Band gap and volume per atom of crystals that contain phosphorus

The table lists band gap and volume per atom for 8 crystals that contain phosphorus, calculated at the PBE+SOC level with SIESTA. Mean atomic masses are taken from the formulas rather than computed.

\begin{tabular}{lrrr}
\hline
crystal & band gap (eV) & volume per atom (Å³) & mean atomic mass (u) \\
\hline
Ga2AsP (P-4m2) & 0.740 & 22.63 & 61.34 \\
In2PN (P3m1) & 0.000 & 21.44 & 68.66 \\
GaP (R-3m) & 0.844 & 21.36 & 50.35 \\
GaP (wurtzite) & 1.278 & 21.24 & 50.35 \\
GaP (zinc blende) & 1.566 & 21.24 & 50.35 \\
GaP (WC type) & 0.000 & 18.13 & 50.35 \\
Ga2PN (P3m1) & 0.000 & 16.42 & 46.11 \\
Al2PN (P3m1) & 0.000 & 15.43 & 24.74 \\
\hline
\end{tabular}

Extremes of volume per atom: Ga2AsP at 22.63 Å³ and Al2PN at 15.43 Å³. Crystals with a higher mean atomic mass mostly have a larger volume per atom as well.

Compared with Ga2AsP, In2PN has a higher mean atomic mass, 68.66 u against 61.34 u, but a smaller volume per atom, 21.44 Å³ against 22.63 Å³. Averaged over the 3 crystals that contain nitrogen, the volume per atom is 17.76 Å³. The remaining crystals average 20.92 Å³. The volume per atom grows monotonically down the group (Al2PN 15.43 Å³, Ga2PN 16.42 Å³, In2PN 21.44 Å³).